**Lattice parameter a, degree of spin polarisation near the Fermi level and lattice parameter b of crystals of space group Immm that contain nickel**

The table lists the lattice parameter a, degree of spin polarisation near the Fermi level and lattice parameter b of 7 crystals of space group Immm that contain nickel. All values were calculated with PBE in VASP.

| crystal | a (Å) | degree of spin polarisation (%) | b (Å) |
|---|---|---|---|
| Sr3Ni2O5 | 3.59 | 57.67 | 3.8285 |
| Ni2Cu3 | 2.53 | 36.71 | 3.5828 |
| Ni2Pt | 2.67 | 72.25 | 3.6194 |
| Ca2Ni3O5 | 3.16 | 9.90 | 3.9137 |
| Ni2Pd | 2.65 | 81.94 | 3.5728 |
| Ni4Pd | 2.60 | 79.96 | 3.5305 |
| Fe2Ni3 | 2.51 | 62.93 | 3.5334 |

Crystals with a larger lattice parameter b mostly have a lower degree of spin polarisation near the Fermi level. This is a trend, not a strict rule. The trend does not hold for Sr3Ni2O5 and Ni2Cu3. Sr3Ni2O5 has a lattice parameter b of 3.8285 Å and Ni2Cu3 one of 3.5828 Å. Still, the degree of spin polarisation near the Fermi level of Sr3Ni2O5 is higher: 57.67 % against 36.71 %. A similar lattice parameter b does not mean a similar degree of spin polarisation near the Fermi level. Ni2Cu3 and Ni2Pd have 3.5828 Å and 3.5728 Å for lattice parameter b. For degree of spin polarisation near the Fermi level they have 36.71 % and 81.94 %.